## Table of density and formation energy: crystals that contain tungsten

We ran PET-MAD-S 1.6+D3(BJ) calculations in UPET 0.3.1 for 16 crystals that contain tungsten, and the table shows the resulting density and formation energy.

| crystal | density (g/cm³) | formation energy (eV/atom) |
|---|---|---|
| WMoS4 (C2/m) | 6.319 | -1.04 |
| WMoS4 (Pmma) | 6.322 | -1.04 |
| WMoS4 (Cm) | 6.351 | -1.04 |
| WS2 (P6_3/mmc) | 7.643 | -1.01 |
| WMoTe2S2 (Cm) | 7.789 | -0.55 |
| WMoSe4 (Pmmn) | 7.926 | -0.69 |
| W3TeS5 (Cm) | 8.003 | -0.85 |
| W2SeS3 (Pm) | 8.093 | -0.92 |
| WSeS (R3m) | 8.517 | -0.82 |
| W2Se3S (Cm) | 8.812 | -0.73 |
| W2MoSi6 (C222) | 8.942 | -0.37 |
| W2TeSe3 (Imm2) | 9.200 | -0.48 |
| W2TeSe3 (P-6m2) | 9.274 | -0.47 |
| W2TeSe3 (P-3m1) | 9.279 | -0.47 |
| W4Te3Se5 (P3m1) | 9.361 | -0.39 |
| W2MoSiGe5 (C2) | 10.946 | -0.02 |

Crystals with a higher formation energy tend to have a higher density as well, though not in every case. One exception is WMoTe2S2. Its formation energy is higher than that of W2SeS3 (-0.55 eV/atom against -0.92 eV/atom), yet its density is lower (7.789 g/cm³ against 8.093 g/cm³). W2MoSi6 likewise does not follow the tendency when set against W2TeSe3 (P-3m1). With -0.37 eV/atom, its formation energy is higher than the -0.47 eV/atom of W2TeSe3 (P-3m1), while its density is lower, at 8.942 g/cm³ compared with 9.279 g/cm³. At the upper end of the density range is W2MoSiGe5, with 10.946 g/cm³. At the lower end is WMoS4 (C2/m), with 6.319 g/cm³. The 9 crystals that contain sulfur have a mean density of 7.539 g/cm³. The others average 9.275 g/cm³.